**Density, volume per atom and formation energy for a set of crystals of three elements**

For 16 crystals of three elements, the density, volume per atom and formation energy given here were calculated with PBE, using GPAW 26.7.0. The mean atomic mass is not a result of the calculations but follows directly from the formula.

| crystal | density (g/cm³) | mean atomic mass (u) | volume per atom (Å³) | formation energy (eV/atom) |
|---|---|---|---|---|
| Zr3HfSe8 (I-42m) | 6.17 | 90 | 24.33 | -1.08 |
| Cs3Br2Cl (P-6m2) | 3.41 | 99 | 48.22 | -1.90 |
| Mo4SeS7 (R3m) | 5.05 | 57 | 18.82 | -0.63 |
| Cd4TeSe3 (Pmm2) | 5.44 | 102 | 31.05 | -0.58 |
| TiTaC (R3m) | 9.77 | 80 | 13.65 | -0.61 |
| Li2CuGe (F-43m) | 4.63 | 38 | 13.45 | -0.32 |
| Pd6Si2Ge (P-6) | 9.57 | 85 | 14.80 | -0.64 |
| AlIn2Bi3 (P3m1) | 6.51 | 147 | 37.54 | 0.02 |
| TiTaAl6 (P4/mmm) | 5.08 | 49 | 15.97 | -0.36 |
| CsSn4As3 (P4/mmm) | 5.09 | 104 | 33.98 | -0.07 |
| CsAuBr3 (I4/mmm) | 5.09 | 114 | 37.17 | -1.00 |
| SiSn2Pb (P3m1) | 5.88 | 118 | 33.36 | 0.23 |
| LiAl2Ni (Heusler) | 3.87 | 30 | 12.81 | -0.47 |
| ZnPb2S3 (P3m1) | 5.42 | 96 | 29.40 | -0.48 |
| In2TeS2 (C2) | 5.34 | 84 | 26.23 | -0.38 |
| Na4AsI (I4/mmm) | 2.52 | 49 | 32.22 | -0.54 |

In general, the mean atomic mass tends to be higher where the volume per atom is larger, though not in every case. For Na4AsI (volume per atom 32.22 Å³, mean atomic mass 49 u) and Pd6Si2Ge (volume per atom 14.80 Å³, mean atomic mass 85 u), the tendency fails: the larger volume per atom belongs to Na4AsI, yet its mean atomic mass is lower. The volume per atom is largest for Cs3Br2Cl and smallest for LiAl2Ni, with values of 48.22 Å³ and 12.81 Å³. The 3 crystals that contain caesium have a mean volume per atom of 39.79 Å³, and the others one of 23.36 Å³. Volumes from PBE tend to be a little larger than measured, which makes the densities slightly too low.